## Maximum atomic spin moment and degree of spin polarisation near the Fermi level, crystals of three elements

Below are maximum atomic spin moment and degree of spin polarisation near the Fermi level of 10 crystals of three elements. All values were calculated with revPBE in SIESTA 5.4.2. Structures were relaxed beforehand with PBEsol.

| crystal | structure | max. spin moment of an atom (μB) | degree of spin polarisation (%) |
|---|---|---|---|
| FeCoO2 | P4/mmm | 3.71 | 91.10 |
| Co3Ni3Pt | R3m | 1.71 | 73.85 |
| Co3Ni3Pt2 | Pm | 1.82 | 70.68 |
| CoCuPt2 | P2/m | 1.89 | 67.93 |
| InCoAu | P6_3/mmc | 0.90 | 54.86 |
| SrFe2O3 | Cmmm | 2.87 | 54.84 |
| Fe4CoNi3 | P4mm | 2.55 | 53.75 |
| Co3RuSi4 | R3 | 0.28 | 46.72 |
| MnIrSb | half-Heusler | 3.28 | 44.66 |
| Mn2Fe5Ni | Amm2 | 2.25 | 2.83 |

Of all entries, FeCoO2 has the largest maximum atomic spin moment, 3.71 μB, and Co3RuSi4 the smallest maximum atomic spin moment, 0.28 μB. In this set, degree of spin polarisation near the Fermi level does not follow maximum atomic spin moment in any clear way. The 4 crystals that contain iron have a mean maximum atomic spin moment of 2.84 μB, the rest 1.65 μB.